### Table of calculated density and volume per atom for crystals of the Cu3Au type

The following table summarizes the density and volume per atom calculated for 19 crystals of the Cu3Au type, where every calculation used PBEsol+D3(BJ)+ATM in GPAW 26.7.0.

<table>
<tr><th>crystal</th><th>density (g/cm³)</th><th>volume per atom (Å³)</th></tr>
<tr><td>Cu3Pd</td><td>10.3</td><td>12.0</td></tr>
<tr><td>InAg3</td><td>10.7</td><td>17.1</td></tr>
<tr><td>CoPd3</td><td>11.7</td><td>13.4</td></tr>
<tr><td>Ag3Au</td><td>13.3</td><td>16.3</td></tr>
<tr><td>TiRh3</td><td>10.9</td><td>13.5</td></tr>
<tr><td>Rh3Ir</td><td>15.4</td><td>13.5</td></tr>
<tr><td>MnPt3</td><td>18.6</td><td>14.2</td></tr>
<tr><td>In3Sb</td><td>7.7</td><td>25.1</td></tr>
<tr><td>TiPt3</td><td>18.1</td><td>14.5</td></tr>
<tr><td>Co3W</td><td>13.6</td><td>11.0</td></tr>
<tr><td>Pt3Sn</td><td>18.6</td><td>15.7</td></tr>
<tr><td>NbRu3</td><td>11.8</td><td>14.0</td></tr>
<tr><td>Al3Cu</td><td>4.2</td><td>14.3</td></tr>
<tr><td>PtMo3</td><td>13.6</td><td>14.8</td></tr>
<tr><td>AlCu3</td><td>7.7</td><td>11.7</td></tr>
<tr><td>Ni3Si</td><td>8.2</td><td>10.3</td></tr>
<tr><td>NiPt3</td><td>19.4</td><td>13.8</td></tr>
<tr><td>Au3Pd</td><td>17.9</td><td>16.2</td></tr>
<tr><td>Ti3Sn</td><td>6.5</td><td>16.7</td></tr>
</table>

The largest volume per atom in the table is found for In3Sb, at 25.1 Å³, and the smallest for Ni3Si, at 10.3 Å³. In this set of crystals, knowing the density gives little indication of the volume per atom. The density of a crystal is its mean atomic mass over its volume per atom. Taking the mass in u and the volume in Å³, the density in g/cm³ is this ratio times 1.6605.